Below are maximum zone-centre phonon frequency without LO shift and density for 10 crystals that contain phosphorus. All numbers come from optB88-vdW calculations run in SIESTA.

```
crystal          max. phonon at Γ, no LO shift (cm⁻¹)  density (g/cm³)
In4Sb3P (P-43m)                                 262.3            5.222
La2PN (P4/mmm)                                  264.8            5.668
CdPbPF (P4/nmm)                                 291.0            7.391
GaInAsP (P3m1)                                  308.8            4.737
Ga2AsP (P-4m2)                                  348.0            4.488
NbP (I4_1md)                                    381.6            6.330
Mg4PI5 (P-62m)                                  386.4            3.545
GaP (Fmm2)                                      415.8            3.372
AsP3 (Cm)                                       423.6            3.252
AlBP2 (R3m)                                     693.3            2.487
```

At 7.391 g/cm³, the density of CdPbPF is the highest in the set, while AlBP2 sits at the bottom with 2.487 g/cm³. Crystals with a higher maximum zone-centre phonon frequency without LO shift mostly have a lower density, though not in every case. CdPbPF and In4Sb3P go against this: CdPbPF has the higher maximum zone-centre phonon frequency without LO shift (291.0 cm⁻¹ against 262.3 cm⁻¹), yet its density is higher, 7.391 g/cm³ against 5.222 g/cm³. Similar maximum zone-centre phonon frequency without LO shift, different density: NbP has 381.6 cm⁻¹ and 6.330 g/cm³, Mg4PI5 has 386.4 cm⁻¹ and 3.545 g/cm³.